# Computed Fermi velocity and density of states near the Fermi level for a set of crystals that contain aluminium

For 12 crystals that contain aluminium we collect here the Fermi velocity and density of states near the Fermi level, obtained from calculations with TPSS in VASP. Before these calculations, all structures were relaxed with r2SCAN. It should be kept in mind that the mean atomic mass follows from the formula alone and is not a computed result.

| crystal | structure | mean Fermi velocity (×10⁵ m/s) | mean atomic mass (u) | DOS within 0.2 eV of the Fermi level (states/eV per atom) |
|---|---|---|---|---|
| Zr2TiAl | P4/mmm | 3.189 | 64.3 | 1.09 |
| TiAl | CsCl type | 2.827 | 37.4 | 1.08 |
| TiAl2Ag | P3m1 | 2.363 | 52.4 | 0.92 |
| TiAl | P4/mmm | 3.775 | 37.4 | 0.88 |
| AlMoN2 | P3m1 | 2.296 | 37.7 | 0.76 |
| AlWN2 | P3m1 | 2.402 | 59.7 | 0.67 |
| TiAlRu2 | P4/mmm | 3.892 | 69.2 | 0.61 |
| InAlSb2 | Amm2 | 7.228 | 96.3 | 0.45 |
| NbAlN2 | P3m1 | 3.067 | 37.0 | 0.44 |
| AlCuPd2 | Heusler | 7.268 | 75.8 | 0.42 |
| AlInBi2 | Amm2 | 8.884 | 139.9 | 0.38 |
| AlCuAgPt | Pmmm | 7.276 | 98.4 | 0.36 |

The density of states near the Fermi level is highest for Zr2TiAl (1.09 states/eV per atom) and lowest for AlCuAgPt (0.36 states/eV per atom). There is a general tendency for the Fermi velocity to be lower where the density of states near the Fermi level is higher. The tendency breaks down for Zr2TiAl and AlMoN2: Zr2TiAl has the higher density of states near the Fermi level of the two (1.09 states/eV per atom against 0.76 states/eV per atom), yet its Fermi velocity (3.189 ×10⁵ m/s) is higher than that of AlMoN2 (2.296 ×10⁵ m/s). For the 5 crystals that contain titanium, the density of states near the Fermi level averages 0.92 states/eV per atom. The other crystals in the table average 0.50 states/eV per atom.